# A table of crystals of space group Pmc2_1 that contain germanium with their maximum zone-centre phonon frequency without LO shift, shear modulus, lattice parameter b and minimum optical phonon frequency

We start from a table of 9 crystals of space group Pmc2_1 that contain germanium. The columns give the maximum zone-centre phonon frequency without LO shift, shear modulus, lattice parameter b and minimum optical phonon frequency, which were obtained from SevenNet-l3i5 calculations run in SevenNet.

```
crystal   max. phonon at Γ, no LO shift (cm⁻¹)  shear modulus (GPa)   b (Å)  min. optical phonon at Γ (cm⁻¹)
ScTaSiGe                                   381                 52.4  5.1708                               92
ScNbSiGe                                   371                 57.9  5.1952                              113
Ni2SiGe                                    347                 49.5  5.7005                              115
CoNiSiGe                                   379                 43.9  5.7995                              127
CoPtGe2                                    253                 37.8  6.1559                               56
PdPtSiGe                                   353                 31.0  6.2316                               42
PdPtGe2                                    211                 24.8  6.2777                               47
Pd4SiGe                                    390                 24.3  7.5312                               46
Pt4SiGe                                    383                 15.7  7.9356                               28
```

In most rows, the lattice parameter b is smaller when the shear modulus is higher. This is a tendency rather than a strict rule. Compare ScNbSiGe and ScTaSiGe. ScNbSiGe has the higher shear modulus, 57.9 GPa against 52.4 GPa. But its lattice parameter b, 5.1952 Å, is larger than the 5.1708 Å of ScTaSiGe. The largest lattice parameter b in the table belongs to Pt4SiGe (7.9356 Å). The smallest belongs to ScTaSiGe (5.1708 Å).